The table below lists the distance to the site's neighbours, change in volume per atom and density of states near the Fermi level of 8 point defects in crystals that contain carbon, calculated with PBE in the unnamed code.

```
crystal,crystal structure,defect,mean distance to neighbours (Å),change in volume (%),DOS within 0.4 eV of the Fermi level (states/eV per atom)
Si2GeC,Pmm2,"P-doped, cell of 32 atoms",1.96,-0.188,0.1
Si5C,C2/m,10% B,1.74,-8.090,0.1
Si3Ge4Sn2C,Imm2,25% Bi,2.72,8.258,0.2
HfTa2C3,Immm,"O-doped, cell of 30 atoms",2.36,0.248,0.3
Cu3HgC,R-3m,"Pb-doped, cell of 35 atoms",2.94,1.357,0.3
Hf6C5,C2/m,20% Cl,2.55,6.250,0.3
TiNbInC,P-6m2,"B-doped, cell of 32 atoms",2.20,0.778,0.4
Hf8C5,R-3m,"Zr-doped, cell of 26 atoms",2.29,0.270,0.4
```

The change in volume per atom and the distance to the site's neighbours tend to rise together: where the change in volume per atom is larger, the distance to the site's neighbours is usually larger too. An exception: B-doped TiNbInC has a larger change in volume per atom than O-doped HfTa2C3 (0.778 % and 0.248 %), but the distance to the site's neighbours of B-doped TiNbInC, 2.20 Å, is smaller than that of O-doped HfTa2C3, 2.36 Å. At one end of the change in volume per atom range stands Si3Ge4Sn2C with 25% Bi with 8.258 %. At the other end stands Si5C with 10% B with -8.090 %.